**Crystals that contain titanium: band gaps**

For 6 crystals that contain titanium, the band gaps were calculated with HSE03. The calculations were run in VASP, and the results are collected in the table below. The crystal structures had been relaxed with PBEsol before these calculations. The column of mean atomic masses is derived from the formula, not from the calculations.

| crystal | structure | band gap (eV) | mean atomic mass (u) |
|---|---|---|---|
| TiSiO4 | F-43m | 5.51 | 23.3 |
| TiTl2F6 | P-3m1 | 4.56 | 63.4 |
| La2TiZnO6 | R-3 | 4.47 | 48.7 |
| TiSnPb2O6 | I4mm | 3.38 | 67.7 |
| HfTiPb2O6 | Amm2 | 3.15 | 73.7 |
| TiSiO4 | Cmmm | 2.40 | 23.3 |

No clear trend connects the band gap with the mean atomic mass here. The band gap ranges from 2.40 eV for TiSiO4 (Cmmm) to 5.51 eV for TiSiO4 (F-43m).

The calculations leave open whether all of these crystals can be made. Some exist only on paper.